For 8 crystals that contain beryllium, the table gives the mean nearest-neighbour distance and density as calculated with GFN1-xTB using tblite 0.8.0. The mean atomic mass is not a calculated result but follows from the formula.

| crystal | structure | mean nearest-neighbour distance (Å) | mean atomic mass (u) | density (g/cm³) |
|---|---|---|---|---|
| BeSe | P-3m1 | 2.189 | 44.0 | 3.8 |
| BeTe | zinc blende | 2.405 | 68.3 | 5.3 |
| BeGa2O4 | P2_1/m | 1.762 | 30.4 | 4.3 |
| BeSe | P4_2/mnm | 2.206 | 44.0 | 4.1 |
| BeSe | zinc blende | 2.227 | 44.0 | 4.3 |
| Be4Te3Se | P-43m | 2.323 | 62.2 | 5.1 |
| BeSe | rock salt | 2.466 | 44.0 | 4.9 |
| BeSe | NiAs type | 2.474 | 44.0 | 4.8 |

At 5.3 g/cm³, the density of BeTe is the highest in the table. That of BeSe (P-3m1), at 3.8 g/cm³, is the lowest. A higher density mostly goes with a larger mean nearest-neighbour distance. One exception is BeTe. It has a higher density than BeSe (NiAs type), 5.3 g/cm³ against 4.8 g/cm³, but a smaller mean nearest-neighbour distance, 2.405 Å against 2.474 Å.